Volume per atom, elastic constant C11 and elastic constant C44 of crystals of the Cu3Au type

This brief covers 9 crystals of the Cu3Au type. For each, it gives volume per atom, elastic constant C11 and elastic constant C44. The values come from MACE-MPA-0 calculations run in MACE.

| crystal | volume per atom (Å³) | C11 (GPa) | C44 (GPa) |
|---|---|---|---|
| VRh3 | 13.9 | 410.77 | 176 |
| TaRu3 | 15.0 | 366.80 | 152 |
| VRu3 | 13.8 | 361.80 | 148 |
| NbRu3 | 15.1 | 343.28 | 122 |
| FeCo3 | 11.3 | 164.16 | 102 |
| GaPt3 | 15.3 | 267.07 | 86 |
| CdPt3 | 16.5 | 220.64 | 78 |
| NaSn3 | 26.6 | 55.95 | 16 |
| SrCa3 | 45.4 | 18.32 | 15 |

The trend is negative. A higher elastic constant C44 usually comes with a smaller volume per atom. Not every pair fits. For TaRu3, the elastic constant C44 is 152 GPa, higher than the 102 GPa of FeCo3. Its volume per atom of 15.0 Å³ is larger than the 11.3 Å³ of FeCo3.

Take VRu3 13.8 Å³, NbRu3 15.1 Å³, TaRu3 15.0 Å³. Only one element differs, each a row further down the same group. The volume per atom shows no steady trend. For volume per atom, SrCa3 leads with 45.4 Å³. FeCo3 comes last with 11.3 Å³.